**Calculated surface energy and mean nearest-neighbour distance for films with (10-10) faces**

The following surface energy and mean nearest-neighbour distance of 9 films with (10-10) faces were calculated with SevenNet 0.13.0 at the SevenNet-l3i5 level.

| crystal | crystal structure | film | surface energy (J/m²) | mean nearest-neighbour distance (Å) |
|---|---|---|---|---|
| AlInCu2O4(10-10) | P-3m1 | 13.5 Å | 0.3 | 1.901 |
| Mg5Ge(10-10) | R32 | 9.4 Å | 0.4 | 2.849 |
| Ni2Ge3(10-10) | P-3m1 | 7.0 Å | 0.8 | 2.357 |
| Pt2Ge(10-10) | P-62m | 17.8 Å | 1.0 | 2.519 |
| YGaPt2(10-10) | P6_3/mmc | 11.3 Å | 1.5 | 2.645 |
| Zr2InC(10-10) | P6_3/mmc | 5.8 Å | 1.5 | 2.430 |
| Ni(10-10) | hcp | 6.5 Å | 2.1 | 2.444 |
| HfTi2N3(10-10) | P-3m1 | 7.9 Å | 2.3 | 2.037 |
| HfTaC2(10-10) | R-3m | 5.5 Å | 3.5 | 2.100 |

In this set, surface energies and mean nearest-neighbour distances vary without any clear connection. Among these crystals, the largest mean nearest-neighbour distance belongs to Mg5Ge(10-10) and the smallest mean nearest-neighbour distance to AlInCu2O4(10-10).